Using PBEsol calculations run in VASP, the volume per atom, elastic constant C12 and Debye temperature were determined for 7 crystals of three elements. The results are shown below.

```
crystal          structure  volume per atom (Å³)  C12 (GPa)  elastic Debye temperature (K)
Li3PO4               I-42m                 9.625         48                          654.8
MgGa2O4             spinel                10.452        146                          590.6
KNbO3     cubic perovskite                12.667         77                          715.3
InNi2Au             P4/mmm                14.151        119                          317.9
Pb6SeS5              P-3m1                26.112         30                          226.9
Al2GaSb3             I-4m2                29.105         22                          271.6
K4Br3Cl              Im-3m                29.483          6                          195.6
```

Sorting the crystals by volume per atom reveals a general tendency for the Debye temperature to be lower where the volume per atom is larger. The trend does not hold for every pair. For KNbO3 the volume per atom is 12.667 Å³, larger than the 9.625 Å³ of Li3PO4, but the Debye temperature of KNbO3 is 715.3 K, which is higher than the 654.8 K found for Li3PO4.